# Computed values of Debye temperature and maximum zone-centre phonon frequency without LO shift: crystals of space group Pmm2 that contain rhodium

This table contains calculated Debye temperature and maximum zone-centre phonon frequency without LO shift for 9 crystals of space group Pmm2 that contain rhodium. Method: PET-OMat-S. Program: UPET. Not all of the crystals listed are necessarily obtainable, and calculations of this kind cannot decide this. Some exist only on paper.

```
crystal,elastic Debye temperature (K),"max. phonon at Γ, no LO shift (cm⁻¹)"
Cu4Ag3Rh,259.56,212.75
NiPd2Rh,337.14,222.11
CoCu2Pt2Rh,320.57,222.79
Cu2AgRh,291.81,230.21
CoCu2RhIr2,355.09,235.24
Ti2TaPt3Rh6,427.62,252.25
CoRhRu2,473.53,253.10
Nb3AlRhMo3,419.21,328.54
Al8Co3Cu3Rh2,486.22,384.03
```

The Debye temperature is highest for Al8Co3Cu3Rh2 (486.22 K) and lowest for Cu4Ag3Rh (259.56 K). Where the Debye temperature is higher, the maximum zone-centre phonon frequency without LO shift is mostly higher as well. Against the trend, NiPd2Rh, although its Debye temperature (337.14 K) is higher than that of Cu2AgRh (291.81 K), has a maximum zone-centre phonon frequency without LO shift of 222.11 cm⁻¹, which is lower than the 230.21 cm⁻¹ of Cu2AgRh.